## Calculated degree of spin polarisation near the Fermi level and net spin moment per atom, crystals that contain oxygen

Calculations with SCAN in VASP gave the degree of spin polarisation near the Fermi level and net spin moment per atom of 14 crystals that contain oxygen, which are listed in the table. Relaxed structures were taken from prior PBEsol calculations.

| crystal | structure | degree of spin polarisation (%) | net moment per atom (μB) |
|---|---|---|---|
| MoO2 | P4_2/mnm | 100 | 0.67 |
| CrO2 | P4_2/mnm | 100 | 0.67 |
| SrRu2PbO6 | Fm-3m | 89 | 0.40 |
| SrCaRu2O6 | I-42m | 100 | 0.40 |
| BaYCrCuO5 | P4mm | 67 | 0.32 |
| NiPtO2 | R-3m | 70 | 0.27 |
| Ce2SbO2 | I4/mmm | 84 | 0.22 |
| TiAlO3 | R-3 | 100 | 0.20 |
| La2NiGeO6 | P4/mmm | 1 | 0.19 |
| TiNbO4 | P-4m2 | 98 | 0.17 |
| La2NiO4 | I4/mmm | 67 | 0.16 |
| TaRuPb2O6 | P4/mmm | 93 | 0.10 |
| SrCaNbFeO6 | F-43m | 100 | 0.10 |
| La2AlRuO6 | Fm-3m | 98 | 0.10 |

Averaged over the 3 crystals that contain lanthanum, the net spin moment per atom was 0.15 μB. For the remaining crystals the mean was 0.32 μB. The table showed no evident trend linking the degree of spin polarisation near the Fermi level to the net spin moment per atom.